## Data set on crystals of space group P2/m: shear modulus, longitudinal speed of sound and volume per atom

In the table, 8 crystals of space group P2/m are listed together with their shear modulus, longitudinal speed of sound and volume per atom, obtained from SevenNet-l3i5 calculations performed in SevenNet.

\begin{tabular}{lrrr}
\hline
crystal & shear modulus (GPa) & longitudinal speed of sound (km/s) & volume per atom (Å³) \\
\hline
GaInAg2O4 & 33.0 & 4.846 & 13.98 \\
TiMo3 & 38.4 & 5.499 & 15.80 \\
FeCo2Ni & 68.0 & 5.359 & 11.18 \\
CoNi2Pd & 75.9 & 5.706 & 12.17 \\
CoNi2Pt & 81.4 & 5.171 & 12.25 \\
TiMo3N4 & 118.6 & 7.609 & 10.09 \\
Ti6TaWC8 & 161.0 & 7.960 & 10.39 \\
TiTaV2C4 & 161.6 & 7.983 & 9.88 \\
\hline
\end{tabular}

The shear moduli roughly follow the longitudinal speeds of sound, with the higher shear moduli found mostly among the crystals of higher longitudinal speed of sound. This does not hold for TiMo3 compared with CoNi2Pt. With a higher longitudinal speed of sound, 5.499 km/s versus 5.171 km/s, TiMo3 nonetheless has a lower shear modulus, 38.4 GPa versus 81.4 GPa. For the subset of 4 crystals that contain titanium, the average longitudinal speed of sound amounts to 7.263 km/s, whereas the other crystals average 5.271 km/s.